Maximum gap near the Fermi level and maximum shift of a host atom in a set of point defects in crystals that contain sulfur

The table gives the maximum gap near the Fermi level and maximum shift of a host atom of 14 point defects in crystals that contain sulfur, all of which I computed at the rev-vdW-DF2 level using VASP.

```
crystal	crystal structure	defect	max. gap near the Fermi level (eV)	max. shift of a host atom (Å)
HfPtSe2S2	Pm	Pt-on-S antisite (next to 1 Hf and 2 Pt), cell of 24 atoms	0.518	0.230
Ge2TeS	R3m	S vacancy, cell of 27 atoms	0.424	0.087
ZrHf3Se5S3	Cm	Hf vacancy (site 2 of 3), cell of 23 atoms	0.475	1.248
Ga2In2Se3S	P3m1	Se-on-S antisite, cell of 32 atoms	0.478	0.036
GeSb2S4	R3m	Ge vacancy, cell of 27 atoms	0.243	0.912
MnPS3	C2/m	H interstitial, cell of 31 atoms	0.587	0.326
GeBiSbS4	R3m	Ge vacancy, cell of 27 atoms	0.252	0.906
Mo2SeS3	P-6m2	S vacancy (site 2 of 3), cell of 35 atoms	0.205	0.083
MoS2	P6_3/mmc	O interstitial, cell of 25 atoms	0.733	0.294
Pb2SeS	P4/nmm	Se-on-Pb antisite (next to 1 S and 5 Se), cell of 32 atoms	0.215	0.320
WMoSeS3	P3m1	W-on-Mo antisite, cell of 24 atoms	0.836	0.005
HfSeS	P3m1	S interstitial, cell of 46 atoms	0.222	1.066
Sb4Se3S3	Pm	S interstitial, cell of 41 atoms	0.889	0.980
PtSnSe2S2	P3m1	Pt-on-S antisite (next to 3 Sn), cell of 24 atoms	0.681	0.241
```

In terms of maximum gap near the Fermi level, the S interstitial in Sb4Se3S3 (0.889 eV) and the S vacancy in Mo2SeS3 (0.205 eV) mark the two ends of the set. In these data, knowing the maximum gap near the Fermi level of a crystal says little about its maximum shift of a host atom.